# Point defects in crystals that contain silicon: computed gap between filled and empty levels, defect formation energy and maximum shift of a host atom

We calculate the gap between filled and empty levels, defect formation energy and maximum shift of a host atom of 18 point defects in crystals that contain silicon with PBEsol, using the unnamed plane-wave code, and collect the results in the table below.

| crystal | crystal structure | defect | gap between filled and empty levels (eV) | defect formation energy (eV) | max. shift of a host atom (Å) |
|---|---|---|---|---|---|
| Si3Ge | P3m1 | Ge vacancy (site 3 of 4), cell of 47 atoms | 0.00 | 2.7 | 1.870 |
| Zn4SiSnO8 | I-4 | Zn vacancy, cell of 27 atoms | 0.00 | 6.2 | 0.221 |
| HfSiC2 | Cm | Hf vacancy (site 1 of 4), cell of 31 atoms | 0.40 | 5.0 | 1.180 |
| GaCuSiSe4 | I-4 | Li interstitial, cell of 36 atoms | 0.00 | -0.2 | 0.205 |
| SiC | C2/m | Si vacancy (3-fold site), cell of 47 atoms | 0.02 | 2.9 | 0.259 |
| Si2Ge3Sn | Cm | Ge-on-Si antisite (site 3 of 4), cell of 36 atoms | 0.15 | 0.0 | 0.048 |
| Mg3ZnSi4N8 | P1 | N vacancy (site 4 of 8), cell of 31 atoms | 0.36 | 5.5 | 0.147 |
| Si3Ge4Sn | P-43m | Sn-on-Si antisite, cell of 32 atoms | 0.19 | 0.1 | 0.178 |
| Si2Ge | P-3m1 | Ge vacancy, −1.2% biaxial strain in the (0001) plane, cell of 53 atoms | 0.00 | 2.0 | 0.431 |
| Si3Ge3N8 | C2 | Si interstitial, cell of 29 atoms | 1.44 | 6.0 | 1.079 |
| Si2Te | – | Si vacancy (next to 2 Si and 2 Te), sheet, cell of 23 atoms | 0.00 | 0.8 | 1.601 |
| SiGe9 | I-4 | Ge-on-Si antisite, cell of 40 atoms | 0.18 | 0.0 | 0.043 |
| SiS | – | S-on-Si antisite, sheet, cell of 48 atoms | 0.00 | 3.3 | 0.585 |
| TiSiC2 | P6_3mc | Si-on-C antisite (next to 3 Si and 1 Ti), cell of 32 atoms | 0.28 | 1.9 | 0.724 |
| Si5Ge7Sn2 | Imm2 | Ge-on-Sn antisite, cell of 28 atoms | 0.07 | -0.2 | 0.162 |
| SiGe4SnN8 | I-4 | Ge vacancy, cell of 27 atoms | 0.00 | 8.0 | 0.299 |
| SiGe3N4O2 | P1 | O interstitial, cell of 31 atoms | 3.05 | 0.8 | 0.524 |
| Si5Ge3 | Amm2 | Cu interstitial, +1% biaxial strain in the (100) plane, cell of 33 atoms | 0.00 | 1.3 | 0.081 |

The 4 crystals that contain nitrogen have a mean gap between filled and empty levels of 1.21 eV, and the others have one of 0.09 eV. For these crystals, knowing the gap between filled and empty levels tells us little about the defect formation energy.

The protocol considers neutral defects only and references their energies to the pure elements for the exchanged atoms.